Calculated mean nearest-neighbour distance and minimum direct gap for crystals that contain selenium

I calculated the mean nearest-neighbour distance and minimum direct gap of 11 crystals that contain selenium with r2SCAN. The program used was VASP 6.6.1. The results are collected in the table. The mean atomic mass column was not calculated. It comes from the formula of each crystal.

| crystal | structure | mean nearest-neighbour distance (Å) | mean atomic mass (u) | minimum direct gap (eV) |
|---|---|---|---|---|
| SnPb2Te2Se | P-3m1 | 3.15 | 144.55 | 0.61 |
| Ge2Sb2Te4Se | Cm | 2.76 | 108.68 | 0.45 |
| Mg8Te7Se | Pmm2 | 2.74 | 72.91 | 2.82 |
| La2ScAlSe6 | P4/mmm | 2.67 | 82.36 | 1.12 |
| NaAgSe | I4/mmm | 2.60 | 69.94 | 2.40 |
| Cd7Se3S4 | R3m | 2.58 | 82.29 | 1.08 |
| Li2HgSnSe3S | Cm | 2.48 | 75.27 | 1.34 |
| Ag2HgSiTeSe3 | Cm | 2.46 | 101.12 | 0.32 |
| LiGa2CuSe4 | I-4 | 2.43 | 65.73 | 1.36 |
| LiCdAgSiSe4 | I-4 | 2.41 | 71.40 | 1.71 |
| MgCuAgSiSe4 | I-4 | 2.39 | 67.46 | 1.14 |

Of all crystals in the table, Mg8Te7Se has the largest minimum direct gap, at 2.82 eV. Ag2HgSiTeSe3 has the smallest minimum direct gap, at 0.32 eV. The mean atomic mass and the minimum direct gap seem to move in opposite directions. There may be exceptions to this. Comparing Mg8Te7Se and LiGa2CuSe4 shows an exception. The mean atomic mass is higher for Mg8Te7Se (72.91 u) than for LiGa2CuSe4 (65.73 u). The minimum direct gap, however, is larger for Mg8Te7Se (2.82 eV) than for LiGa2CuSe4 (1.36 eV).